## Results for crystals of four elements: volume per atom, elastic constant C12 and elastic constant C44

This table contains 17 crystals of four elements. Their volume per atom, elastic constant C12 and elastic constant C44 were not taken from experiment but calculated with PET-OMat-S in UPET.

```
crystal      structure  volume per atom (Å³)  C12 (GPa)  C44 (GPa)
Sc3BePS4         P-43m                19.895       72.6          4
CsLiBrCl        P4/nmm                32.390       19.2          5
MgCuAsBr        P4/mmm                20.127       80.0         21
ScTaP2Cl2         R-3m                18.949      150.7         22
BaSrAl7Ge         P4mm                22.876       36.2         22
AlGa4Sb3N2         R3m                22.118       51.6         23
Ba2NaLiP2        P-62m                27.626       33.3         26
Nd2GaAu2Bi       P-6m2                25.116       67.7         33
CaYFe2O5        P4/mmm                12.598      160.4         34
Al3Ga3SbP5        P3m1                22.229       46.3         35
K3VBi2O9        P4/mmm                14.517       38.1         55
Mg6SbPN2        P4/mmm                15.733       54.8         66
FeCo2SnB        P4/mmm                11.618       80.6         74
NbCuRhRu          P4mm                14.590      207.8         76
K2OsMoO6        P4/mmm                12.278       94.4         87
Fe5Co2Ni2Pt     P4/mmm                11.991      187.6         98
TaCoNiRu         F-43m                13.646      232.8        106
```

The elastic constant C12 ranges from 19.2 GPa for CsLiBrCl to 232.8 GPa for TaCoNiRu. For most crystals in the table, a higher elastic constant C12 is accompanied by a smaller volume per atom. One deviation is found for MgCuAsBr and K3VBi2O9. The elastic constant C12 is 80.0 GPa for MgCuAsBr and 38.1 GPa for K3VBi2O9, while the volume per atom is 20.127 Å³ and 14.517 Å³, so the volume per atom of MgCuAsBr is larger despite its higher elastic constant C12. Likewise, a higher elastic constant C12 is obtained for NbCuRhRu than for FeCo2SnB (207.8 GPa against 80.6 GPa), while the volume per atom of NbCuRhRu, at 14.590 Å³, is larger than the 11.618 Å³ computed for FeCo2SnB. MgCuAsBr and FeCo2SnB have nearly the same elastic constant C12 (80.0 GPa and 80.6 GPa), but clearly different values of the volume per atom (20.127 Å³ and 11.618 Å³). The average elastic constant C12 differs between the 3 crystals that contain cobalt (167.0 GPa) and the rest of the table (79.5 GPa). The ability to make all of these crystals is not demonstrated by the calculations. Some exist only on paper.